Calculated birefringence, minimum direct gap and refractive index of crystals of two elements

For 12 crystals of two elements, the birefringence, minimum direct gap and refractive index given here were calculated with LDA, using Quantum ESPRESSO. Structural relaxation had been done earlier, with PBEsol.

| crystal | structure | birefringence, extraordinary less ordinary index | minimum direct gap (eV) | long-wavelength refractive index |
|---|---|---|---|---|
| BeF2 | P6_222 | 0.002 | 7.896 | 1.3 |
| BeO | wurtzite | 0.017 | 7.631 | 1.8 |
| SiO2 | P3_121 | 0.009 | 5.896 | 1.6 |
| SiC | zinc blende | 0.000 | 4.513 | 2.6 |
| AlN | zinc blende | 0.000 | 4.139 | 2.1 |
| ZrO2 | I4_1/amd | -0.048 | 4.075 | 2.1 |
| CsN3 | P4/mmm | 0.403 | 3.768 | 1.7 |
| MgS | rock salt | 0.000 | 3.596 | 2.4 |
| RbN3 | P4/mmm | 0.414 | 3.592 | 1.6 |
| GeC | zinc blende | 0.000 | 3.467 | 2.8 |
| BP | zinc blende | 0.000 | 3.391 | 3.0 |
| LiO | P6_3/mmc | 0.333 | 2.133 | 1.8 |

Of all entries, ZrO2 has the lowest birefringence at -0.048, and RbN3 the highest at 0.414. In general, the birefringence tends to be lower where the refractive index is higher, though not in every case.

Not every pair follows the pattern. For CsN3 and BeF2, the refractive indices are 1.7 and 1.3, so CsN3 has the higher refractive index, yet the birefringences are 0.403 and 0.002, and the birefringence of CsN3 is the higher one. For the 3 crystals in the table that contain nitrogen, the mean birefringence comes to 0.272. The remaining crystals have a mean of 0.035.